## Lattice parameter a, band gap and density computed for a set of crystals of space group Pmm2 that contain oxygen

Below are calculated lattice parameter a, band gap and density for 6 crystals of space group Pmm2 that contain oxygen. The method throughout is PBE+D3(BJ), and the code is the unnamed code. We list the mean atomic mass for reference only, since it comes from the formula and not from the calculations.

```
crystal	a (Å)	band gap (eV)	mean atomic mass (u)	density (g/cm³)
Sn3PbO4	3.8935	0.3	78	7.160
CdSn3O4	3.8221	0.0	67	6.439
ZnSn3O4	3.8096	0.6	61	5.788
CuSn3O4	3.9418	0.0	60	5.853
MgSn3O4	3.8058	0.5	56	5.312
HfTi2GeO8	3.0945	2.3	40	5.810
```

No crystal in the table has a lattice parameter a above that of CuSn3O4 (3.9418 Å) or below that of HfTi2GeO8 (3.0945 Å). There is a rough trend in the table: a larger band gap mostly comes with a smaller lattice parameter a. Take Sn3PbO4 (band gap 0.3 eV, lattice parameter a 3.8935 Å) and CdSn3O4 (band gap 0.0 eV, lattice parameter a 3.8221 Å). The first has the larger band gap, but its lattice parameter a is larger, which goes against the trend.